For 6 crystals of the Cu3Au type, we calculated the density and mean nearest-neighbour distance with rVV10, using VASP, and the results are collected in the table below. The mean atomic mass in the table is not a calculated result, but follows directly from the chemical formula.

<table>
<tr><th>crystal</th><th>mean atomic mass (u)</th><th>density (g/cm³)</th><th>mean nearest-neighbour distance (Å)</th></tr>
<tr><td>La3In</td><td>133</td><td>6.6</td><td>3.616</td></tr>
<tr><td>InAg3</td><td>110</td><td>9.4</td><td>3.016</td></tr>
<tr><td>NbRu3</td><td>99</td><td>10.9</td><td>2.777</td></tr>
<tr><td>Cu3Pt</td><td>96</td><td>12.0</td><td>2.659</td></tr>
<tr><td>Fe3Pt</td><td>91</td><td>11.3</td><td>2.659</td></tr>
<tr><td>Mn3Pt</td><td>90</td><td>12.1</td><td>2.594</td></tr>
</table>

The values of the mean nearest-neighbour distance span from 2.594 Å, found for Mn3Pt, to 3.616 Å, found for La3In. The mean nearest-neighbour distance and the density largely run against each other, so a larger mean nearest-neighbour distance mostly comes with a lower density.